The table below has 10 point defects in crystals that contain calcium in it. The columns are change in volume per atom, substitution energy and distance to the site's neighbours. None of it is measured. It all comes from SevenNet-l3i5 runs in SevenNet.

```
crystal,crystal structure,defect,change in volume (%),substitution energy (eV),mean distance to neighbours (Å)
CaRuO3,P6_322,"In-doped, cell of 30 atoms",-2.4,3.4,2.242
CaGaN,P4/nmm,"C-doped, cell of 24 atoms",1.3,3.2,1.885
Ca2GeO4,P2_1/c,"Cl-doped, cell of 28 atoms",4.9,3.1,2.401
SrCaRu2O6,Amm2,"H-doped, cell of 30 atoms",0.2,3.0,1.976
CaSnF6,R-3,"Ga-doped, cell of 32 atoms",-2.5,1.9,1.934
Ca2Sn,Pnma,"Sr-doped, cell of 24 atoms",1.3,0.2,3.300
CaAgP,P-62m,"Zn-doped, cell of 27 atoms",-0.4,-0.3,3.005
CaGaGe,P6_3/mmc,"As-doped, cell of 36 atoms",0.2,-0.4,2.596
CaFe2As2,I4/mmm,"P-doped, cell of 25 atoms",-1.2,-0.9,2.202
CaCu2O3,Pmmn,"Al-doped, cell of 24 atoms",2.1,-4.7,1.818
```

In this set of crystals, the change in volume per atom and the substitution energy don't show a clear connection. For the substitution energy, the two ends are In-doped CaRuO3 at 3.4 eV and Al-doped CaCu2O3 at -4.7 eV. We treat neutral defects only. Atoms are exchanged with the pure elements when we compute the energies.